**Calculated formation energies for crystals that contain gold**

The numbers in this table are calculated, not measured: formation energies for 8 crystals that contain gold, from PBEsol runs in Quantum ESPRESSO. Mean atomic mass comes straight from the formula, not from the calculations.

```
crystal             mean atomic mass (u)  formation energy (eV/atom)
LiMg2Au (Heusler)                  63.13                      -0.474
In2Ni3Au (P-6m2)                  100.45                      -0.124
ZnAu2SnTe4 (I-42m)                136.05                      -0.088
Ag3Au (P6_3/mmc)                  130.15                      -0.035
In4AuPd3 (P3m1)                   121.94                      -0.193
Ca2Au3PdSi4 (C222)                 88.98                      -0.621
AuPtSn8 (C222)                    134.17                      -0.225
Ag5Au4Sb3 (P3m1)                  141.04                       0.052
```

Of all crystals in the table, Ag5Au4Sb3 has the highest formation energy (0.052 eV/atom) and Ca2Au3PdSi4 the lowest formation energy (-0.621 eV/atom). In most cases the crystal with the higher mean atomic mass also has the higher formation energy. AuPtSn8 and In2Ni3Au don't fit this. The mean atomic mass of AuPtSn8 is higher (134.17 u vs. 100.45 u), but its formation energy of -0.225 eV/atom is lower than the -0.124 eV/atom of In2Ni3Au.